### Calculated density of states near the Fermi level and net spin moment per atom of crystals that contain arsenic

This table gives calculated density of states near the Fermi level and net spin moment per atom for 9 crystals that contain arsenic. The method is r2SCAN, and the program is VASP 6.6.1. The mean atomic mass in the table follows from the formula alone and needs no calculation.

```
crystal    structure  mean atomic mass (u)  DOS within 0.2 eV of the Fermi level (states/eV per atom)  net moment per atom (μB)
CaCo2As2      I4/mmm                  61.6                                                      0.434                     0.331
Cr3NiAs4       P-3m1                  64.3                                                      0.359                     1.267
TbAs       rock salt                 116.9                                                      0.058                     2.998
MnRhAs         P-62m                  77.6                                                      0.617                     1.284
CoAs        wurtzite                  66.9                                                      0.712                     0.465
SrMnAgAs2      I-4m2                  80.1                                                      0.257                     0.804
VInAsN          P3m1                  63.7                                                      0.451                     0.293
KFe2As2       I4/mmm                  60.1                                                      0.461                     0.635
MnPtAs      P4_2/mmc                 108.3                                                      0.353                     1.546
```

The largest net spin moment per atom belongs to TbAs (2.998 μB), the smallest net spin moment per atom to VInAsN (0.293 μB). The mean atomic mass and the net spin moment per atom tend to rise together: a higher mean atomic mass usually comes with a larger net spin moment per atom. VInAsN and KFe2As2 go against the tendency. With 63.7 u against 60.1 u, the mean atomic mass of VInAsN is higher, while its net spin moment per atom, 0.293 μB, is smaller than that of KFe2As2, 0.635 μB.